Computed volume per atom and density across crystals of three elements

Below are the volume per atom and density for 6 crystals of three elements, calculated with SevenNet-0 as implemented in SevenNet 0.13.0. The mean atomic mass does not depend on the calculations at all, as it is fixed by the formula.

| crystal | structure | mean atomic mass (u) | volume per atom (Å³) | density (g/cm³) |
|---|---|---|---|---|
| Fe2Co2Ni | C2/m | 57.65 | 11.14 | 8.595 |
| HfTiO4 | Cmmm | 48.39 | 11.72 | 6.857 |
| AlAuS2 | P6_3/mmc | 72.02 | 20.11 | 5.946 |
| Ga2SbAs | R3m | 84.03 | 26.78 | 5.210 |
| Al4SbAs3 | P-43m | 56.81 | 24.95 | 3.780 |
| K2ReCl6 | Fm-3m | 53.01 | 28.58 | 3.080 |

K2ReCl6 has the largest volume per atom in the table at 28.58 Å³, while Fe2Co2Ni has the smallest at 11.14 Å³. The density and the volume per atom broadly run against each other here: where the first is higher, the second is usually smaller. One pair that goes against the trend is Ga2SbAs and Al4SbAs3. The density is 5.210 g/cm³ for Ga2SbAs and 3.780 g/cm³ for Al4SbAs3, while the volume per atom is 26.78 Å³ and 24.95 Å³, so the volume per atom of Ga2SbAs is larger despite its higher density. The reason Ga2SbAs ends up denser than Al4SbAs3 despite taking more volume per atom is simply that its mean atomic mass is higher, 84.03 u compared with 56.81 u. Density is the mean atomic mass over the volume per atom, so the heavier atoms outweigh the extra room.